### Table of formation energy and mean nearest-neighbour distance for crystals of two elements

For 10 crystals of two elements, the formation energy and mean nearest-neighbour distance were calculated with PET-OMAD-S, using UPET, and are given in the following table.

| crystal | formation energy (eV/atom) | mean nearest-neighbour distance (Å) |
|---|---|---|
| PbC (R-3m) | 0.992 | 1.89 |
| Si3C (Pm) | 0.240 | 1.96 |
| Ru2N (I4_1/amd) | 0.419 | 2.02 |
| Cu2Te (I4_1/amd) | 0.236 | 2.47 |
| W5Ge3 (I4/mcm) | 0.135 | 2.55 |
| Ti5Nb (Pmm2) | 0.015 | 2.68 |
| NbW (I4_1/amd) | -0.021 | 2.78 |
| CdAs (rock salt) | 0.138 | 2.78 |
| TaPt (Pmma) | -0.661 | 2.78 |
| Na3Sn (I4/mmm) | -0.141 | 3.38 |

The largest mean nearest-neighbour distance in the table belongs to Na3Sn, with 3.38 Å, and the smallest to PbC, with 1.89 Å. A larger mean nearest-neighbour distance goes, as a rule, with a lower formation energy. An exception is CdAs compared with Ti5Nb. Although CdAs has the larger mean nearest-neighbour distance, 2.78 Å against 2.68 Å, its formation energy of 0.138 eV/atom is higher than the 0.015 eV/atom of Ti5Nb.